For 8 point defects in crystals that contain copper, we collect here the density of states near the Fermi level and maximum atomic spin moment as calculated with PBEsol using the unnamed code.

| crystal | crystal structure | defect | DOS within 0.4 eV of the Fermi level (states/eV per atom) | max. spin moment of an atom (μB) |
|---|---|---|---|---|
| Cu4O3 | I4_1/amd | 16.7% N | 0.4 | 0.0 |
| Al2CuO4 | spinel | S-doped, cell of 28 atoms | 0.5 | 0.5 |
| Co7Cu3 | Amm2 | 7.14% Ni | 0.9 | 1.7 |
| Ni4CuAuSn2 | R-3m | 25% Fe | 0.7 | 2.1 |
| CuAsS | Pnma | Fe-doped, cell of 24 atoms | 0.2 | 2.3 |
| Co3Ni4Cu3 | P3m1 | 16.7% Fe | 0.9 | 2.4 |
| FeCu2Se2S | P3m1 | Se vacancy (site 2 of 4), cell of 35 atoms | 0.6 | 2.6 |
| Sr3Fe2CuO6 | P4/mmm | Sr vacancy (site 2 of 2), cell of 47 atoms | 0.4 | 2.6 |

Knowing the maximum atomic spin moment of a crystal here tells us little about its density of states near the Fermi level.